Density and lattice parameter a of crystals of space group I4_1/a

SevenNet calculations at the SevenNet-0 level were carried out for 15 crystals of space group I4_1/a, and the resulting density and lattice parameter a are tabulated below.

| crystal | density (g/cm³) | a (Å) |
|---|---|---|
| CaMoO4 | 4.085 | 5.303 |
| MgNi2O4 | 4.756 | 5.974 |
| ZrSiO4 | 5.002 | 4.785 |
| Mn2ZnO4 | 5.051 | 6.157 |
| YCrO4 | 4.663 | 5.071 |
| LaNbO4 | 5.636 | 5.446 |
| ZrHfO4 | 8.015 | 5.118 |
| ZrSnO4 | 6.358 | 5.157 |
| WPbO4 | 7.992 | 5.564 |
| TiNbO4 | 5.409 | 4.936 |
| KIO4 | 3.408 | 5.883 |
| HfSnO4 | 8.584 | 5.119 |
| HfTiO4 | 7.485 | 4.964 |
| TaBiO4 | 9.164 | 5.359 |
| NaIO4 | 3.918 | 5.464 |

No clear relation between the lattice parameter a and the density is apparent in this table.